We start from a table of 18 crystals that contain nickel. The columns give the volume per atom, density and formation energy, which were obtained from PBEsol calculations run in CP2K 2026.2. Note the difference in kind here: the mean atomic mass comes from the formula alone, not from the calculations.

```
crystal,mean atomic mass (u),volume per atom (Å³),density (g/cm³),formation energy (eV/atom)
NiAu3Sn4 (Pmma),140.6,21.7,10.74,-0.15
In3NiAg (P3m1),102.2,19.7,8.60,-0.07
NiIrW4 (R-3m),164.4,16.7,16.38,0.76
Ni3Au3Sn2 (Pm),125.6,15.9,13.12,0.02
NiPd3Si8 (Pm-3m),50.2,15.3,5.44,-0.32
La2GaInNi8 (P-6m2),77.7,15.2,8.46,-0.31
Ni2PdPtGe4 (Pm),88.7,15.1,9.78,-0.36
Ni2PBr (P-6m2),57.1,14.9,6.38,-0.25
LaNi4Pt (Cmmm),94.8,14.7,10.72,-0.42
NiCu4PdSn2 (Pmm2),82.1,14.4,9.50,-0.06
Co2NiPtGe4 (Pm),82.8,14.0,9.79,-0.29
NiRuGe2 (P2_1),76.3,13.6,9.30,-0.25
NiPtIr2 (P3m1),159.6,13.6,19.51,0.07
CoNi2PdSi2Ge2 (Pm),60.5,13.3,7.55,-0.43
Co2NiIrSi8 (C2/m),49.5,13.3,6.18,-0.50
Al2NiRu (P2_1),53.4,13.1,6.79,-0.51
Al4NiCuRhRu (Pmm2),54.3,12.9,6.98,-0.65
Co2NiPtB4 (Pm),51.9,8.4,10.21,-0.26
```

In most rows, the mean atomic mass is higher when the density is higher. This is a tendency rather than a strict rule. A departure from this is found for Co2NiPtB4 and La2GaInNi8. Although the density of Co2NiPtB4 is higher (10.21 g/cm³ versus 8.46 g/cm³), its mean atomic mass is lower (51.9 u versus 77.7 u). La2GaInNi8 has heavier atoms than Co2NiPtB4, yet it is less dense. Each atom simply takes up more room, 15.2 Å³ compared with 8.4 Å³. If we pick out the 3 crystals that contain iridium, their mean density is 14.02 g/cm³, compared with 8.89 g/cm³ for the remaining ones.